This entry gives maximum atomic spin moment, outward shift of the neighbours and gap between filled and empty levels for 11 point defects in crystals that contain boron. The values come from PBEsol calculations in VASP.

| crystal | crystal structure | defect | max. spin moment of an atom (μB) | mean outward shift of neighbours (Å) | gap between filled and empty levels (eV) |
|---|---|---|---|---|---|
| Ga3InB2P6 | P3m1 | P vacancy (site 1 of 6), cell of 35 atoms | 0.13 | 0.415 | 0.000 |
| Na3BN2 | P2_1/c | Na vacancy (4-fold site), cell of 23 atoms | 0.12 | 0.149 | 0.000 |
| KBe2BO3F2 | R32 | K vacancy, cell of 35 atoms | 0.10 | 0.187 | 0.000 |
| BN | wurtzite | N vacancy, cell of 35 atoms | 0.28 | 0.033 | 0.000 |
| BSb | zinc blende | Sb vacancy, cell of 31 atoms | 0.09 | 0.131 | 0.000 |
| MgTiB2O6 | R-3 | Mg-on-Ti antisite, cell of 40 atoms | 0.16 | 0.097 | 0.000 |
| LiSiBO4 | I-4 | Si vacancy, cell of 34 atoms | 0.66 | 0.241 | 0.348 |
| InBO3 | R-3c | B vacancy, cell of 39 atoms | 0.74 | -0.049 | 0.450 |
| AlBN2 | P3m1 | N vacancy (1-fold site), cell of 35 atoms | 0.24 | 0.163 | 0.492 |
| B2PN | R3m | P vacancy, cell of 51 atoms | 0.34 | -0.247 | 0.586 |
| FeBO3 | R-3c | B-on-Fe antisite, cell of 40 atoms | 3.84 | -0.072 | 0.654 |

The B-on-Fe antisite in FeBO3 has the largest maximum atomic spin moment in the table, 3.84 μB. The Sb vacancy in BSb has the smallest maximum atomic spin moment, 0.09 μB. There is a tendency here. Crystals with a larger maximum atomic spin moment usually have a larger gap between filled and empty levels. The Si vacancy in LiSiBO4 goes against this: its maximum atomic spin moment is larger than that of the N vacancy in AlBN2 (0.66 μB against 0.24 μB), yet its gap between filled and empty levels is smaller (0.348 eV against 0.492 eV).